Table of mean nearest-neighbour distance and maximum atomic spin moment for crystals that contain fluorine

Below are calculated values of the mean nearest-neighbour distance and maximum atomic spin moment for 8 crystals that contain fluorine. The method is r2SCAN, and the program is GPAW 26.7.0.

| crystal | mean nearest-neighbour distance (Å) | max. spin moment of an atom (μB) |
|---|---|---|
| SrMnSbF (P4/nmm) | 2.6295 | 3.993 |
| K2CoF4 (I4/mmm) | 2.1857 | 2.682 |
| MnNF (Pmn2_1) | 1.8931 | 2.480 |
| VZnF5 (C2/c) | 1.9290 | 1.834 |
| MgV2ZnF10 (C2) | 1.9265 | 1.833 |
| Cs4CdNi3F12 (R-3m) | 2.2389 | 1.766 |
| TiF2 (fluorite) | 2.2258 | 1.533 |
| Na2CuF4 (P2_1/c) | 2.0224 | 0.762 |

The mean nearest-neighbour distance of SrMnSbF is 2.6295 Å, the largest in the table. The mean nearest-neighbour distance of MnNF is 1.8931 Å, the smallest. Knowing the maximum atomic spin moment of a crystal here says little about its mean nearest-neighbour distance.